Calculated minimum direct gaps of crystals that contain titanium

Below are the minimum direct gaps of 12 crystals that contain titanium. They were calculated with WC. The program was Quantum ESPRESSO. Before these calculations, the structures were relaxed with another method. That method was PBEsol. The formula of each crystal gives its mean atomic mass. No calculation is involved in that value.

| crystal | structure | mean atomic mass (u) | minimum direct gap (eV) |
|---|---|---|---|
| Ti4Zn3SnO12 | Im-3 | 35 | 1.339 |
| ZrHfTi2O8 | Pmm2 | 41 | 2.287 |
| SrTiO3 | I4/mcm | 37 | 1.963 |
| SrCaTi2O6 | I-42m | 32 | 2.242 |
| BaCaTi2O6 | Fm-3m | 37 | 1.834 |
| BaSrHfTiO6 | Pmmm | 55 | 2.493 |
| Zr2TiSn3O9 | Amm2 | 49 | 2.287 |
| Zr2HfTiO8 | C222 | 45 | 3.038 |
| TiSnPb2O6 | Amm2 | 68 | 2.186 |
| TiSiC2 | R3m | 25 | 1.357 |
| KLaTi2O6 | Pmm2 | 37 | 2.056 |
| BaMgHfTiO6 | Pmmm | 48 | 2.325 |

The largest minimum direct gap belongs to Zr2HfTiO8. The smallest minimum direct gap belongs to Ti4Zn3SnO12. Crystals with a higher mean atomic mass mostly have a larger minimum direct gap as well. TiSnPb2O6 and Zr2HfTiO8 go against this tendency. The mean atomic mass of TiSnPb2O6 is higher, at 68 u against 45 u. Yet its minimum direct gap is smaller, at 2.186 eV against 3.038 eV. The 4 crystals that contain hafnium have a mean minimum direct gap of 2.536 eV. The remaining crystals have a mean of 1.908 eV.

These results say nothing about whether each crystal can be made. Some are known only from calculations.